This table gives electron affinity, mean nearest-neighbour distance and minimum direct gap for 11 films with (11-20) faces, all values calculated with PW91 in SIESTA.

```
crystal              crystal structure                    film  electron affinity (eV)  mean nearest-neighbour distance (Å)  minimum direct gap (eV)
CuCl(11-20)                   wurtzite                   3.8 Å                     2.9                                 2.26                     2.02
Ga5In3Bi2N10(11-20)                  –  8 Å, Bi at the surface                     3.2                                 2.00                     1.49
MgSe(11-20)                   wurtzite                   4.2 Å                     3.2                                 2.54                     3.37
MgTe(11-20)                   wurtzite                  20.5 Å                     3.3                                 2.81                     2.55
MgZnO2(11-20)                     R-3m                   7.5 Å                     3.5                                 2.06                     0.88
CdHgTeSe(11-20)                    R3m                   4.6 Å                     3.6                                 2.68                     1.81
MgZnSe2(11-20)                       –  8 Å, Se at the surface                     3.7                                 2.48                     2.32
Cd2SeS(11-20)                     R-3m                   4.0 Å                     4.1                                 2.55                     1.18
Al2PN(11-20)                       R3m                   8.6 Å                     4.1                                 2.01                     0.96
SiPbC2(11-20)                     P3m1                   5.1 Å                     4.2                                 1.87                     0.42
In2PN(11-20)                      P3m1                   7.8 Å                     4.6                                 2.25                     0.75
```

The mean nearest-neighbour distance broadly follows the minimum direct gap: crystals whose minimum direct gap is larger mostly have a larger mean nearest-neighbour distance. Although the minimum direct gap of CuCl(11-20) is larger than that of Cd2SeS(11-20) (2.02 eV against 1.18 eV), its mean nearest-neighbour distance is smaller (2.26 Å against 2.55 Å). The largest mean nearest-neighbour distance, 2.81 Å, belongs to MgTe(11-20), the smallest, 1.87 Å, to SiPbC2(11-20).